# A comparison of formation energy, density and lattice parameter a across crystals of space group R3m that contain arsenic

The table below lists the formation energy, density and lattice parameter a of 11 crystals of space group R3m that contain arsenic, all calculated with revTPSS in VASP 6.6.1.

\begin{tabular}{lrrr}
\hline
crystal & formation energy (eV/atom) & density (g/cm³) & a (Å) \\
\hline
Al2AsP & -0.5139 & 3.05 & 3.95 \\
Al5As4P & -0.4758 & 3.44 & 3.99 \\
In2AsP & -0.1587 & 5.12 & 4.25 \\
In5Sb4As & -0.0500 & 5.58 & 4.57 \\
BeSnAs2 & -0.1202 & 5.16 & 3.96 \\
Al2SbAs & -0.2308 & 3.98 & 4.19 \\
Al4SbAs2P & -0.3509 & 3.57 & 4.07 \\
BeSiAs2 & -0.1515 & 4.09 & 3.77 \\
K4ZnAsP & -0.4173 & 2.20 & 5.68 \\
BePbAs2 & 0.0921 & 6.46 & 4.01 \\
BeGeAs2 & -0.1216 & 4.82 & 3.83 \\
\hline
\end{tabular}

Of all entries, K4ZnAsP shows the largest lattice parameter a and BeSiAs2 the smallest. For these crystals, the formation energy and the lattice parameter a appear to vary independently of one another. The series BeSiAs2 3.77 Å, BeGeAs2 3.83 Å, BeSnAs2 3.96 Å, BePbAs2 4.01 Å shows the lattice parameter a rising at every step as one element descends its group. For the 4 entries that contain beryllium, the mean lattice parameter a comes to 3.89 Å. The other entries average 4.39 Å.